The table lists 9 crystals that contain ruthenium together with their degree of spin polarisation near the Fermi level and maximum atomic spin moment, calculated with RPBE in GPAW. All calculations use structures relaxed beforehand with PBEsol.

| crystal | structure | degree of spin polarisation (%) | max. spin moment of an atom (μB) |
|---|---|---|---|
| Sr2HfRuO6 | C2/m | 99.06 | 1.404 |
| HfRuPb2O6 | C2/m | 97.38 | 1.369 |
| RuSnPb2O6 | I4/m | 94.93 | 1.329 |
| HfRuPb2O6 | I4/m | 91.21 | 1.327 |
| Al5Ni2IrRu | Pmm2 | 20.88 | 0.882 |
| NbRuPb2O6 | I4/m | 79.23 | 0.748 |
| Al5Ni2AgRu | Pmm2 | 17.24 | 0.515 |
| La2AlRuO6 | Fm-3m | 32.74 | 0.446 |
| ScTaFeRu | P4mm | 37.59 | 0.338 |

Crystals with a higher degree of spin polarisation near the Fermi level tend to have a larger maximum atomic spin moment as well. An exception is ScTaFeRu compared with Al5Ni2IrRu. Although ScTaFeRu has the higher degree of spin polarisation near the Fermi level, 37.59 % against 20.88 %, its maximum atomic spin moment of 0.338 μB is smaller than the 0.882 μB of Al5Ni2IrRu. A mean degree of spin polarisation near the Fermi level of 23.62 % is found for the 3 crystals that contain aluminium, and one of 83.23 % for the rest. The highest degree of spin polarisation near the Fermi level in the table belongs to Sr2HfRuO6, with 99.06 %, and the lowest to Al5Ni2AgRu, with 17.24 %.